Crystals that contain fluorine and their effective electron mass and band gap

The table holds calculated effective electron mass and band gap. It covers 9 crystals that contain fluorine. The calculations used r2SCAN in GPAW 26.7.0. Structures: relaxed first with PBE, a separate method. The mass column needs no calculation. The formula fixes it.

```json
[
  {"crystal": "Na2NiF6", "structure": "Fm-3m", "mean atomic mass (u)": 24.30, "electron mass (mₑ)": 1.947, "band gap (eV)": 2.25},
  {"crystal": "Cs2NiF6", "structure": "Fm-3m", "mean atomic mass (u)": 48.72, "electron mass (mₑ)": 5.391, "band gap (eV)": 2.39},
  {"crystal": "K2NiF6", "structure": "Fm-3m", "mean atomic mass (u)": 27.88, "electron mass (mₑ)": 2.998, "band gap (eV)": 2.40},
  {"crystal": "Rb2NiF6", "structure": "Fm-3m", "mean atomic mass (u)": 38.18, "electron mass (mₑ)": 3.859, "band gap (eV)": 2.45},
  {"crystal": "CsKGaAgF6", "structure": "F-43m", "mean atomic mass (u)": 46.36, "electron mass (mₑ)": 0.477, "band gap (eV)": 2.99},
  {"crystal": "CsTlBrF", "structure": "P4mm", "mean atomic mass (u)": 109.05, "electron mass (mₑ)": 0.469, "band gap (eV)": 3.11},
  {"crystal": "CsNaF2", "structure": "R-3m", "mean atomic mass (u)": 48.47, "electron mass (mₑ)": 0.448, "band gap (eV)": 6.25},
  {"crystal": "K2MgZnF6", "structure": "Fm-3m", "mean atomic mass (u)": 28.19, "electron mass (mₑ)": 0.540, "band gap (eV)": 6.29},
  {"crystal": "Cs2NaLaF6", "structure": "Fm-3m", "mean atomic mass (u)": 54.17, "electron mass (mₑ)": 0.474, "band gap (eV)": 7.37}
]
```

The band gap is largest for Cs2NaLaF6, 7.37 eV, and smallest for Na2NiF6, 2.25 eV. In most cases a larger band gap goes with a smaller effective electron mass. This is a tendency, not a law. Compare Rb2NiF6 and Na2NiF6. The band gap of Rb2NiF6 is larger: 2.45 eV against 2.25 eV. But its effective electron mass is larger: 3.859 mₑ against 1.947 mₑ. K2MgZnF6 is also an exception. Its band gap is larger than that of CsTlBrF, 6.29 eV against 3.11 eV. Yet its effective electron mass is larger: 0.540 mₑ against 0.469 mₑ. Same band gap, nearly: 2.39 eV for Cs2NiF6, 2.40 eV for K2NiF6. The effective electron mass, however, is 5.391 mₑ and 2.998 mₑ.